For 10 crystals of space group Pm I calculated the densities of states near the Fermi level with PBEsol, using CP2K, and the following table sets out the results. The crystal structures had been relaxed beforehand with a different method, r2SCAN. The column with the mean atomic mass needs no calculation, since the formula already fixes it.

```
crystal,DOS within 0.2 eV of the Fermi level (states/eV per atom),mean atomic mass (u)
Ti2Co3PtSi2,0.785,65
Zr2NiPtSi4,0.548,69
Zr2HfNiSi4,0.547,66
HfTi2NiSi4,0.546,56
HfNiPt2Si4,0.422,92
HfNiRu2Si4,0.337,69
Ni3PtSi3Ge,0.299,66
NiPd2PtSi4,0.283,72
Pt4SiGe3,0.250,128
NiPtIr2Si4,0.234,94
```

If we sort the table by density of states near the Fermi level, NiPtIr2Si4 comes at one end with 0.234 states/eV per atom and Ti2Co3PtSi2 at the other with 0.785 states/eV per atom. As a rough rule, the higher the density of states near the Fermi level, the lower the mean atomic mass, with some exceptions. Not every pair fits. For Zr2NiPtSi4 and HfTi2NiSi4 the density of states near the Fermi level is 0.548 states/eV per atom and 0.546 states/eV per atom, the mean atomic mass 69 u and 56 u, so Zr2NiPtSi4 has the higher mean atomic mass in spite of its higher density of states near the Fermi level.